## Table of density of states near the Fermi level, volume per atom, maximum atomic spin moment and degree of spin polarisation near the Fermi level for crystals that contain cobalt

We ran PBEsol calculations in VASP 6.6.1 for 8 crystals that contain cobalt. The table shows the resulting density of states near the Fermi level, volume per atom, maximum atomic spin moment and degree of spin polarisation near the Fermi level.

| crystal | DOS within 0.2 eV of the Fermi level (states/eV per atom) | volume per atom (Å³) | max. spin moment of an atom (μB) | degree of spin polarisation (%) |
|---|---|---|---|---|
| Co2CuRu (Imm2) | 1.29 | 11.43 | 1.33 | 11.91 |
| ErCo3B2 (P6/mmm) | 1.53 | 10.40 | 2.63 | 64.81 |
| CoNi2Pt (P2/m) | 1.33 | 11.76 | 1.71 | 69.16 |
| FeCoNiPd (Pmm2) | 1.04 | 11.79 | 2.72 | 70.96 |
| CoPtRu2Si4 (Pm) | 0.30 | 13.18 | 0.22 | 5.13 |
| TaCoNiIr (Pmmm) | 0.65 | 12.82 | 0.50 | 42.02 |
| CoNi (WC type) | 1.04 | 10.37 | 1.63 | 70.74 |
| Co4Rh (R-3m) | 1.28 | 11.22 | 1.71 | 40.50 |

The degree of spin polarisation near the Fermi level ranges from 5.13 % for CoPtRu2Si4 to 70.96 % for FeCoNiPd. A larger maximum atomic spin moment mostly goes with a higher degree of spin polarisation near the Fermi level here. Compare ErCo3B2 (maximum atomic spin moment 2.63 μB, degree of spin polarisation near the Fermi level 64.81 %) with CoNi (maximum atomic spin moment 1.63 μB, degree of spin polarisation near the Fermi level 70.74 %). Here the crystal with the larger maximum atomic spin moment has the lower degree of spin polarisation near the Fermi level. The 4 crystals that contain nickel have a mean degree of spin polarisation near the Fermi level of 63.22 %. The others average 30.59 %.